We calculated the densities of states near the Fermi level of 6 crystals of the NiAs type. The method was PBEsol. The calculations ran in PySCF. Structure relaxation was done separately, with r2SCAN. The mean atomic mass is not a result of the calculations. It follows from the formula.

```
crystal	DOS within 0.2 eV of the Fermi level (states/eV per atom)	mean atomic mass (u)
SiC	0.105	20
AlP	0.161	29
AlAs	0.191	51
NbN	0.198	53
RuSi	0.536	65
GeSn	0.539	96
```

The order by mean atomic mass matches the order by density of states near the Fermi level exactly. GeSn has the highest density of states near the Fermi level, with 0.539 states/eV per atom. SiC has the lowest, with 0.105 states/eV per atom.